For 7 films that contain phosphorus I ran PBEsol calculations in GPAW to get the net spin moment per atom, surface energy, density of states near the Fermi level and work function. The values are in the table.

| crystal | crystal structure | film | net moment per atom (μB) | surface energy (J/m²) | DOS within 0.2 eV of the Fermi level (states/eV per atom) | work function (eV) |
|---|---|---|---|---|---|---|
| CsMnP(100) | P4/nmm | 9.5 Å | 0.7 | 0.579 | 0.66 | 2.2 |
| SrMn2P2(11-20) | P-3m1 | 3.8 Å | 1.3 | 1.175 | 0.66 | 3.4 |
| MnP(001) | Pnma | 11.6 Å | 0.8 | 2.456 | 0.68 | 5.0 |
| NbMnP2(10-10) | P-3m1 | 8.5 Å | 0.6 | 1.804 | 0.74 | 4.9 |
| FeP(100) | Pnma | 7.6 Å | 0.5 | 2.885 | 0.79 | 5.0 |
| Nb2MnCrP2(100) | Pmn2_1 | 3.5 Å | 0.1 | 2.691 | 0.85 | 4.2 |
| Mn2P(10-10) | P-62m | 20.8 Å | 1.2 | 2.347 | 0.87 | 4.4 |

On the whole the surface energy goes up with the density of states near the Fermi level, with some exceptions. Compare Mn2P(10-10) and FeP(100). The density of states near the Fermi level of Mn2P(10-10) is higher (0.87 states/eV per atom against 0.79 states/eV per atom), and still its surface energy is lower (2.347 J/m² against 2.885 J/m²).